Computed lattice parameter a and density across crystals with the rock-salt structure

This table collects 15 crystals with the rock-salt structure. Their lattice parameter a and density were calculated with VASP 6.6.1 at the r2SCAN+rVV10 level. Unlike the other columns, the mean atomic mass is worked out from the formula alone.

```
crystal  mean atomic mass (u)  a (Å)  density (g/cm³)
GaN                     41.87  4.216              7.4
InSb                   118.29  6.065              7.0
SnAs                    96.82  5.731              6.8
ZrC                     51.62  4.705              6.6
FeO                     35.92  4.254              6.2
InP                     72.90  5.474              5.9
CuS                     47.80  4.843              5.6
BaTe                   132.47  7.049              5.0
BaCu                   100.44  6.570              4.7
MgO                     20.15  4.185              3.7
ScSi                    36.52  5.462              3.0
NaF                     20.99  4.549              3.0
LiF                     12.97  3.966              2.8
KF                      29.05  5.279              2.6
NaH                     12.00  4.761              1.5
```

Crystals with a higher mean atomic mass tend to have a larger lattice parameter a as well, though not in every case. The trend does not hold for GaN and NaH. GaN has a higher mean atomic mass than NaH (41.87 u and 12.00 u). Its lattice parameter a of 4.216 Å is still smaller than the 4.761 Å of NaH. If you sort by lattice parameter a, BaTe comes out on top with 7.049 Å, while LiF sits at the bottom with 3.966 Å.